Listed below are 7 crystals that contain boron together with their volume per atom, degree of spin polarisation near the Fermi level and maximum atomic spin moment. All values were calculated with PBEsol using Quantum ESPRESSO.

| crystal | volume per atom (Å³) | degree of spin polarisation (%) | max. spin moment of an atom (μB) |
|---|---|---|---|
| Mn4FeNiB4 (C2/m) | 8.5 | 15.55 | 1.655 |
| CoNiB (Fmmm) | 8.4 | 22.47 | 0.679 |
| VMnAl2B2 (Amm2) | 10.3 | 31.64 | 0.780 |
| CrNiB8 (C2/m) | 7.5 | 2.12 | 0.109 |
| MnCrB8 (C2/m) | 7.2 | 32.09 | 0.504 |
| Fe2NiPtB4 (Pm) | 8.4 | 30.08 | 0.403 |
| FeCo2NiB2 (Fmm2) | 8.5 | 51.37 | 1.914 |

Among the listed crystals, the volume per atom is largest for VMnAl2B2, at 10.3 Å³, and smallest for MnCrB8, at 7.2 Å³. A tendency can be seen for the maximum atomic spin moment to be larger in crystals whose volume per atom is larger. VMnAl2B2 and FeCo2NiB2 go against this. Although the volume per atom of VMnAl2B2 (10.3 Å³) is larger than that of FeCo2NiB2 (8.5 Å³), a smaller maximum atomic spin moment is obtained for VMnAl2B2: 0.780 μB against 1.914 μB. Mn4FeNiB4 and Fe2NiPtB4 have nearly the same volume per atom (8.5 Å³ and 8.4 Å³) but clearly different maximum atomic spin moment values (1.655 μB and 0.403 μB).